Listed below are 14 crystals of three elements. Their elastic constant C13, mean nearest-neighbour distance, elastic constant C33 and elastic constant C12 were calculated in MACE 0.3.16 with MACE-MPA-0.

| crystal | structure | C13 (GPa) | mean nearest-neighbour distance (Å) | C33 (GPa) | C12 (GPa) |
|---|---|---|---|---|---|
| TiSi5N8 | I-4 | 185 | 1.760 | 313.5 | 190 |
| CaPd4O8 | R-3m | 32 | 2.100 | 80.0 | 174 |
| MgCuO2 | P-6m2 | 105 | 2.030 | 260.5 | 153 |
| FeCo6Pt | P4/mmm | 153 | 2.525 | 256.7 | 150 |
| Hf2Si3C5 | P3m1 | 91 | 1.966 | 348.9 | 137 |
| Si3Ge3N8 | R3 | 111 | 1.778 | 428.5 | 137 |
| HfMoSi4 | P4/mmm | 75 | 2.600 | 381.5 | 136 |
| ThGeO4 | I4_1/amd | 110 | 1.876 | 331.6 | 58 |
| AlGaSe3 | R-3c | 26 | 2.427 | 62.0 | 56 |
| CaCuSe2 | P4/mmm | 17 | 2.619 | 66.2 | 56 |
| La4P2S3 | P-6m2 | 29 | 2.868 | 99.0 | 49 |
| ZnBeTe2 | P3m1 | 27 | 2.525 | 115.5 | 42 |
| SrCd2As2 | P-3m1 | 28 | 2.850 | 70.2 | 36 |
| LaTlSe2 | R-3m | 22 | 3.129 | 53.3 | 20 |

Mean nearest-neighbour distance is largest for LaTlSe2 (3.129 Å) and smallest for TiSi5N8 (1.760 Å). Mostly, a crystal with a larger mean nearest-neighbour distance has a lower elastic constant C12. FeCo6Pt and ThGeO4 go against this. FeCo6Pt has the larger mean nearest-neighbour distance (2.525 Å against 1.876 Å) but a higher elastic constant C12 (150 GPa against 58 GPa).